## Calculated values of density of states near the Fermi level, formation energy and Fermi velocity, crystals of space group P-6m2

The table lists the density of states near the Fermi level, formation energy and Fermi velocity of 12 crystals of space group P-6m2, calculated with PBE in CP2K. Unlike the other columns, the mean atomic mass follows from the formula alone.

<table>
<tr><th>crystal</th><th>DOS within 0.2 eV of the Fermi level (states/eV per atom)</th><th>formation energy (eV/atom)</th><th>mean atomic mass (u)</th><th>mean Fermi velocity (×10⁵ m/s)</th></tr>
<tr><td>ZnGeN2</td><td>0.270</td><td>0.3756</td><td>42</td><td>2.95</td></tr>
<tr><td>GaIr2Bi</td><td>0.477</td><td>0.0859</td><td>166</td><td>5.67</td></tr>
<tr><td>InCuPCl</td><td>0.616</td><td>0.0517</td><td>61</td><td>4.25</td></tr>
<tr><td>W2SiC</td><td>0.329</td><td>0.0055</td><td>102</td><td>4.72</td></tr>
<tr><td>GaIr2Sb</td><td>0.421</td><td>−0.1019</td><td>144</td><td>6.87</td></tr>
<tr><td>SrTiN2</td><td>0.204</td><td>−0.4025</td><td>41</td><td>2.26</td></tr>
<tr><td>Ta2SeS</td><td>0.659</td><td>−0.5193</td><td>118</td><td>5.21</td></tr>
<tr><td>V2SeS</td><td>0.950</td><td>−0.7034</td><td>53</td><td>2.81</td></tr>
<tr><td>Nb2SeS</td><td>0.753</td><td>−0.7698</td><td>74</td><td>4.50</td></tr>
<tr><td>BaPtSb</td><td>0.619</td><td>−0.8907</td><td>151</td><td>4.95</td></tr>
<tr><td>Zr2NCl</td><td>0.364</td><td>−1.1084</td><td>58</td><td>4.07</td></tr>
<tr><td>ZrVN2</td><td>0.513</td><td>−1.2638</td><td>43</td><td>2.99</td></tr>
</table>

- Of the crystals in the table, GaIr2Sb has the highest Fermi velocity, at 6.87 ×10⁵ m/s, and SrTiN2 has the lowest Fermi velocity, at 2.26 ×10⁵ m/s.
- Crystals with a higher mean atomic mass tend to have a higher Fermi velocity as well, though not without exception.
- GaIr2Bi is an exception to this: its mean atomic mass is higher than that of GaIr2Sb (166 u against 144 u), yet its Fermi velocity is lower (5.67 ×10⁵ m/s against 6.87 ×10⁵ m/s).
- Moving down the group in V2SeS 2.81 ×10⁵ m/s, Nb2SeS 4.50 ×10⁵ m/s, Ta2SeS 5.21 ×10⁵ m/s, the Fermi velocity grows steadily.
- The 4 crystals that contain nitrogen have a mean Fermi velocity of 3.07 ×10⁵ m/s, against 4.87 ×10⁵ m/s for the others.